Calculations with rSCAN in VASP have now been completed for 8 crystals of two elements, and the table presents the resulting degree of spin polarisation near the Fermi level, density of states near the Fermi level and net spin moment per atom. Before the present calculations, PBE had been used to relax the crystal structures.

```
crystal   structure  degree of spin polarisation (%)  DOS within 0.2 eV of the Fermi level (states/eV per atom)  net moment per atom (μB)
Co3Pd          R-3m                             70.4                                                       0.93                      1.51
MnNi3    Cu3Au type                             31.4                                                       0.50                      1.38
CoCu3         P-6m2                             38.0                                                       0.49                      0.46
MnZn3    Cu3Au type                             44.5                                                       0.48                      0.81
CoAg           R-3m                             53.1                                                       0.54                      0.93
CoAg3         P-6m2                             40.3                                                       0.44                      0.48
Ni2Pd          Immm                             79.2                                                       1.34                      0.63
FeNi           R-3m                             70.9                                                       0.91                      1.76
```

- The density of states near the Fermi level ranges from 0.44 states/eV per atom for CoAg3 to 1.34 states/eV per atom for Ni2Pd.
- Crystals with a higher degree of spin polarisation near the Fermi level tend to have a higher density of states near the Fermi level as well, although the relation is not strict.
- MnZn3 and MnNi3 form an exception: the higher degree of spin polarisation near the Fermi level belongs to MnZn3 (44.5 %, compared with 31.4 %), whereas its density of states near the Fermi level (0.48 states/eV per atom) is lower than that of MnNi3 (0.50 states/eV per atom).
- A distinction can be drawn between the 3 crystals that contain nickel, with a mean density of states near the Fermi level of 0.92 states/eV per atom, and the rest, with 0.58 states/eV per atom.